**Crystals that contain oxygen, calculated band gap, volume per atom and density**

The table lists the band gap, volume per atom and density of 11 crystals that contain oxygen, calculated with LAK in VASP 6.6.1. The column of mean atomic mass depends only on the formula of each crystal, not on the calculations.

| crystal | mean atomic mass (u) | band gap (eV) | volume per atom (Å³) | density (g/cm³) |
|---|---|---|---|---|
| K3AuO (Pm-3m) | 66 | 0.68 | 28.87 | 3.8 |
| Ca4Bi2O (I4/mmm) | 85 | 1.01 | 27.39 | 5.1 |
| Yb3SnO (Pm-3m) | 131 | 0.00 | 21.50 | 10.1 |
| Ba2NaReO6 (Fm-3m) | 58 | 2.24 | 14.74 | 6.5 |
| ZrGeO3 (cubic perovskite) | 42 | 1.70 | 14.30 | 4.9 |
| CaY2CrO6 (R-3) | 37 | 0.00 | 12.98 | 4.7 |
| MgSnO3 (cubic perovskite) | 38 | 1.73 | 12.77 | 5.0 |
| Ti2O (CdI2 type) | 37 | 0.00 | 12.54 | 4.9 |
| La2ScAlO6 (Fm-3m) | 45 | 3.71 | 12.29 | 6.0 |
| CdTiO3 (R-3) | 42 | 3.54 | 12.28 | 5.6 |
| Si3SnO8 (C2/m) | 28 | 4.50 | 8.87 | 5.2 |

The volume per atom ranges from 8.87 Å³ for Si3SnO8 to 28.87 Å³ for K3AuO. In general, the mean atomic mass is higher where the volume per atom is larger. Contrary to this tendency, the mean atomic mass of CaY2CrO6 (37 u) is lower than that of La2ScAlO6 (45 u), even though the volume per atom of CaY2CrO6 (12.98 Å³) is larger than that of La2ScAlO6 (12.29 Å³).

Such results leave open whether every crystal listed can be synthesized. Several are hypothetical structures.